**Table of c-axis product of resistivity and mean free path and Young's modulus for crystals of three elements**

This table covers 16 crystals of three elements. The c-axis product of resistivity and mean free path and Young's modulus shown for each were calculated with PBEsol, with VASP as the code.

| crystal | structure | c-axis product of resistivity and mean free path (×10⁻¹⁶ Ω m²) | Young's modulus (GPa) |
|---|---|---|---|
| GaInAs2 | R-3m | 8.4 | 66 |
| HfWSi | P3m1 | 33.7 | 103 |
| Ti3Rh2Mo | P4/mmm | 19.1 | 161 |
| WSiC2 | P-4m2 | 8.4 | 190 |
| FeCoNi | I4mm | 8.2 | 213 |
| CaRu2P2 | I4/mmm | 13.3 | 220 |
| Ti3Ru2Mo | P4/mmm | 13.0 | 235 |
| TaAlCo2 | P4/mmm | 8.4 | 259 |
| Al2Ru3Si | P-3m1 | 9.5 | 324 |
| NbAlC2 | R-3m | 17.3 | 355 |
| AlRh2Mo | P4/mmm | 15.0 | 361 |
| WSiGe | I4mm | 34.8 | 396 |
| ZrHfN2 | P4/mmm | 6.4 | 416 |
| ZrHfC2 | P4/mmm | 29.1 | 433 |
| MnFe2Co | P3m1 | 4.6 | 449 |
| ZrTaC2 | P4/mmm | 9.3 | 503 |

The Young's modulus does not follow the c-axis product of resistivity and mean free path in any obvious way here.